Below are 14 crystals that contain potassium. For each, minimum direct gap and density were computed with PBEsol in VASP 6.6.1.

\begin{tabular}{lrr}
\hline
crystal & minimum direct gap (eV) & density (g/cm³) \\
\hline
RbKAl2Cl8 (Cmmm) & 3.67 & 2.472 \\
KBaNbSnO6 (F-43m) & 3.23 & 6.015 \\
KYHf2Se6 (Amm2) & 0.88 & 5.735 \\
KSc2AgS4 (P2/m) & 1.24 & 3.691 \\
K2AgBiCl6 (Fm-3m) & 2.67 & 3.396 \\
KZr2AlO6 (Amm2) & 3.57 & 3.172 \\
RbK3Na4Se4 (P-43m) & 1.98 & 2.603 \\
K2Pt (antifluorite) & 1.45 & 4.327 \\
K2Na2Cl2O (I4/mmm) & 1.17 & 1.921 \\
K2PdCl4 (P4/mmm) & 1.54 & 2.712 \\
CsKPb2Cl6 (P4/mmm) & 1.84 & 3.772 \\
K3AuGe4 (Pmmn) & 0.81 & 4.236 \\
K2AgP (Cmcm) & 1.21 & 3.289 \\
KGaTeS (R3m) & 0.67 & 3.296 \\
\hline
\end{tabular}

Here the minimum direct gap of a crystal does not help to predict its density. RbKAl2Cl8 has the largest minimum direct gap in the table, 3.67 eV. KGaTeS has the smallest minimum direct gap, 0.67 eV.